Crystals that contain nickel: density of states near the Fermi level, maximum atomic spin moment and degree of spin polarisation near the Fermi level

The table lists the density of states near the Fermi level, maximum atomic spin moment and degree of spin polarisation near the Fermi level of 8 crystals that contain nickel, which we calculate with WC in FLEUR MaX-R8.1. We take the crystal structures as relaxed with PBE and do not relax them again. The column for mean atomic mass follows directly from each formula and involves no calculation of the crystal.

| crystal | structure | DOS within 0.2 eV of the Fermi level (states/eV per atom) | max. spin moment of an atom (μB) | degree of spin polarisation (%) | mean atomic mass (u) |
|---|---|---|---|---|---|
| Ti2Ta2Co5Ni | P4/mmm | 1.1 | 1.0 | 4 | 81.10 |
| MnNi3 | Cu3Au type | 1.1 | 3.1 | 7 | 57.75 |
| MnNi2Pt | Pmmm | 1.3 | 3.4 | 8 | 91.85 |
| Mn2NiAuBi2 | R3m | 0.2 | 4.0 | 47 | 130.58 |
| Ni3Pt5 | Cmm2 | 1.6 | 0.9 | 49 | 143.93 |
| Ni4N | Pm-3m | 1.6 | 0.7 | 51 | 49.76 |
| Fe2Ni2PdPt3 | Pmm2 | 0.9 | 3.1 | 54 | 115.09 |
| FeNiPdPt | Pmmm | 0.9 | 3.2 | 54 | 104.01 |

A larger maximum atomic spin moment tends to go with a lower density of states near the Fermi level in this set. One exception involves MnNi2Pt and Fe2Ni2PdPt3. The maximum atomic spin moment of MnNi2Pt is larger (3.4 μB against 3.1 μB), but its density of states near the Fermi level is higher (1.3 states/eV per atom against 0.9 states/eV per atom). The table places Mn2NiAuBi2 at the top in maximum atomic spin moment, with 4.0 μB, and Ni4N at the bottom, with 0.7 μB.